**Overview of longitudinal speed of sound and Debye temperature in crystals of two elements**

The table lists the longitudinal speed of sound and Debye temperature of 10 crystals of two elements, calculated with MACE-MPA-0 in MACE.

| crystal | longitudinal speed of sound (km/s) | elastic Debye temperature (K) |
|---|---|---|
| AuO2 (Fd-3m) | 4.2 | 264 |
| TaW6 (C2/m) | 5.4 | 360 |
| Ir2P (antifluorite) | 5.2 | 372 |
| Al3Cu (Cu3Au type) | 5.5 | 322 |
| RbF (P6_3/mmc) | 3.2 | 142 |
| ZrMo2 (cubic Laves) | 5.4 | 341 |
| Al3Co (R-3m) | 6.1 | 441 |
| W6Mo (R-3) | 5.6 | 380 |
| SiC3 (P-4m2) | 11.4 | 1139 |
| SnC (zinc blende) | 5.4 | 354 |

Where the longitudinal speed of sound is higher, the Debye temperature is usually higher too. Compare Al3Cu and Ir2P: the longitudinal speed of sound is 5.5 km/s for Al3Cu and 5.2 km/s for Ir2P, yet the Debye temperature of Al3Cu, 322 K, is lower than that of Ir2P, 372 K. The highest longitudinal speed of sound in the table belongs to SiC3 (11.4 km/s), the lowest to RbF (3.2 km/s).